## Crystals of space group Cccm that contain tellurium: lattice parameter c, lattice parameter b, formation energy and volume per atom

The table lists lattice parameter c, lattice parameter b, formation energy and volume per atom for 6 crystals of space group Cccm that contain tellurium. All values are calculated with PET-OMat-S in UPET.

| crystal | c (Å) | b (Å) | formation energy (eV/atom) | volume per atom (Å³) |
|---|---|---|---|---|
| CaGa2Te4 | 11.55 | 11.54 | -0.6870 | 32.268 |
| Ga2PbTe4 | 11.72 | 11.72 | -0.3405 | 33.264 |
| Sc2GeTe4 | 8.33 | 11.79 | -0.8073 | 29.593 |
| SrGa2Te4 | 11.90 | 11.86 | -0.7508 | 34.319 |
| ScGeBiTe4 | 8.57 | 12.17 | -0.4313 | 31.953 |
| BaGa2Te4 | 12.30 | 12.28 | -0.7959 | 36.875 |

Lattice parameter c ranges from 8.33 Å for Sc2GeTe4 to 12.30 Å for BaGa2Te4. Ranking by lattice parameter c gives exactly the same order as ranking by volume per atom. In CaGa2Te4 11.55 Å, SrGa2Te4 11.90 Å, BaGa2Te4 12.30 Å, one element moves down its group and lattice parameter c rises at each step.